Surface energy and mean nearest-neighbour distance for a set of films with (11-20) faces that contain nitrogen

The table below lists the surface energy and mean nearest-neighbour distance of 8 films with (11-20) faces that contain nitrogen, as calculated with PET-MAD-S 1.6 in UPET 0.3.1.

| crystal | crystal structure | film | surface energy (J/m²) | mean nearest-neighbour distance (Å) |
|---|---|---|---|---|
| TiNbCN(11-20) | R3m | 7.7 Å | 3.181 | 2.0800 |
| HgSnPN(11-20) | P3m1 | 5.9 Å | 0.549 | 2.1432 |
| Al5P3N2(11-20) | R3m | 5.4 Å | 0.815 | 2.0723 |
| GaInN2(11-20) | R3m | 10.1 Å | 1.442 | 1.9569 |
| HfTaN2(11-20) | P-6m2 | 6.0 Å | 2.757 | 2.1023 |
| TaWN2(11-20) | P-6m2 | 5.8 Å | 2.366 | 2.0843 |
| ZrNbN2(11-20) | P-6m2 | 6.1 Å | 2.662 | 2.1208 |
| NbAlN2(11-20) | R-3m | 4.3 Å | 2.961 | 2.0294 |

The surface energy ranges from 0.549 J/m² for HgSnPN(11-20) to 3.181 J/m² for TiNbCN(11-20). For the crystals listed here, the mean nearest-neighbour distance cannot be predicted from the surface energy in any clear way. If the crystals that contain niobium are taken separately, 3 in number, their mean surface energy is found to be 2.935 J/m², compared with 1.586 J/m² for the remainder.